Each row is one of 14 crystals that contain bismuth. The columns give the Poisson's ratio, elastic constant C11 and shear modulus. These were calculated in UPET with PET-MAD-S 1.6.

```
crystal,Poisson's ratio,C11 (GPa),shear modulus (GPa)
Ca2Bi (I4/mmm),0.18,59,25
K2TaBiO6 (P4/mmm),0.20,363,108
GaBBi2 (P3m1),0.24,85,30
Ti4AlBiC2 (P-6m2),0.25,265,77
AlGaBi2 (P-4m2),0.27,81,23
LaOs4Bi12 (Im-3),0.28,170,42
La2BiTe (I4_1/amd),0.31,117,21
Cs2AgBiSb2 (P-4m2),0.32,28,7
CdBi2 (I4_122),0.32,31,11
In2CuBiSe2 (I-4m2),0.33,80,19
GaInBi2 (R-3m),0.34,66,16
Ag3Bi2AsSe6 (P-3m1),0.35,96,20
InIrBi (half-Heusler),0.35,148,33
GaBiN2 (R-3m),0.37,263,50
```

The largest value of the elastic constant C11 is 363 GPa, for K2TaBiO6. The smallest is 28 GPa, for Cs2AgBiSb2. Crystals with a higher shear modulus mostly have a higher elastic constant C11. Compare Ca2Bi and Ag3Bi2AsSe6. Ca2Bi has a higher shear modulus, 25 GPa against 20 GPa. Yet its elastic constant C11 is lower, 59 GPa against 96 GPa.